We run PBEsol calculations in GPAW 26.7.0 on 14 crystals that contain copper and collect their degree of spin polarisation near the Fermi level and formation energy in the table below.

| crystal | structure | degree of spin polarisation (%) | formation energy (eV/atom) |
|---|---|---|---|
| AlCu2W | Heusler | 7.69 | 0.31 |
| TiCo3Cu4 | P3m1 | 40.15 | 0.11 |
| Co3Cu | Pmmm | 71.42 | 0.11 |
| CoCu2 | CdI2 type | 55.15 | 0.10 |
| Co3Cu | P-6m2 | 64.97 | 0.07 |
| Fe2Co5Cu3 | P3m1 | 28.56 | 0.07 |
| MnCoCu5Pd | Pmm2 | 30.31 | 0.07 |
| Ti2Ta2Cu5Ag | P4mm | 1.88 | 0.03 |
| CoCuPt2 | P2/m | 66.42 | -0.01 |
| AlCoCuRu | F-43m | 43.35 | -0.07 |
| MnCo2CuGe2 | P-3m1 | 18.35 | -0.13 |
| CeCuSn | P6_3mc | 84.19 | -0.46 |
| CdCu2SnO4 | Imm2 | 16.64 | -0.69 |
| RbNaCuBr4 | I-4m2 | 11.91 | -1.05 |

Degree of spin polarisation near the Fermi level goes up and down with no clear relation to formation energy in these crystals. Of all these crystals, Ti2Ta2Cu5Ag shows the lowest degree of spin polarisation near the Fermi level at 1.88 %, while CeCuSn reaches 84.19 %, the highest degree of spin polarisation near the Fermi level here.